The table lists the calculated band gap and mean nearest-neighbour distance of 15 crystals that contain magnesium, obtained with TPSS in VASP 6.6.1.

| crystal | structure | band gap (eV) | mean nearest-neighbour distance (Å) |
|---|---|---|---|
| Mg2Pb | antifluorite | 0.0 | 2.9791 |
| Mg2AgAu | P4/mmm | 0.0 | 2.8539 |
| MgAu | CsCl type | 0.0 | 2.8458 |
| Mg6SiSn2 | Immm | 0.0 | 2.8140 |
| Mg2Si | antifluorite | 0.2 | 2.7521 |
| MgPt | P2_13 | 0.0 | 2.6625 |
| MgSe | zinc blende | 2.8 | 2.5905 |
| MgPbS2 | P-4m2 | 1.2 | 2.5871 |
| Mg3CdS4 | Cm | 2.8 | 2.4733 |
| MgS | P6_3mc | 3.6 | 2.4611 |
| MgZn2S3 | P3m1 | 2.4 | 2.3639 |
| MgO | P6_3mc | 3.6 | 1.9844 |
| Mg4Ta2O9 | P-3c1 | 4.3 | 1.9771 |
| MgAl2O4 | spinel | 5.3 | 1.9323 |
| MgCO3 | R-3c | 5.2 | 1.4602 |

A larger mean nearest-neighbour distance tends to go with a smaller band gap. The tendency does not hold for MgSe and MgZn2S3: the mean nearest-neighbour distance of MgSe is larger (2.5905 Å against 2.3639 Å), while its band gap is larger (2.8 eV against 2.4 eV). The largest mean nearest-neighbour distance, 2.9791 Å, belongs to Mg2Pb, the smallest, 1.4602 Å, to MgCO3.